**Computed work function and density of states near the Fermi level, films with (0001) faces**

Scope: 8 films with (0001) faces. Quantities: work function and density of states near the Fermi level. Method: r2SCAN, run in VASP 6.6.1. Structural relaxation was done separately, with PBEsol, prior to these calculations.

```
crystal      crystal structure                    film  work function (eV)  DOS within 0.2 eV of the Fermi level (states/eV per atom)
Ti3In(0001)           P6_3/mmc                   9.5 Å                4.29                                                      1.542
Ru3Mo(0001)           P6_3/mmc                   8.6 Å                4.66                                                      0.969
TaGe2(0001)             P6_222                   6.7 Å                4.35                                                      0.891
NbSi2(0001)                  –  9 Å, Nb at the surface                3.98                                                      0.709
TaCo3(0001)               R-3m                   4.1 Å                4.90                                                      0.695
SnPb3(0001)           P6_3/mmc                  11.3 Å                3.96                                                      0.499
BaPb3(0001)               R-3m                  14.3 Å                3.15                                                      0.416
Cd(0001)                   hcp                  15.9 Å                3.95                                                      0.204
```

Most crystals with a larger work function also show a higher density of states near the Fermi level. The tendency does not hold for TaCo3(0001) and Ti3In(0001). Although TaCo3(0001) has the larger work function, 4.90 eV against 4.29 eV, its density of states near the Fermi level of 0.695 states/eV per atom is lower than the 1.542 states/eV per atom of Ti3In(0001). The work function of Ti3In(0001), 4.29 eV, is close to that of TaGe2(0001), 4.35 eV. Their densities of states near the Fermi level differ clearly: 1.542 states/eV per atom against 0.891 states/eV per atom.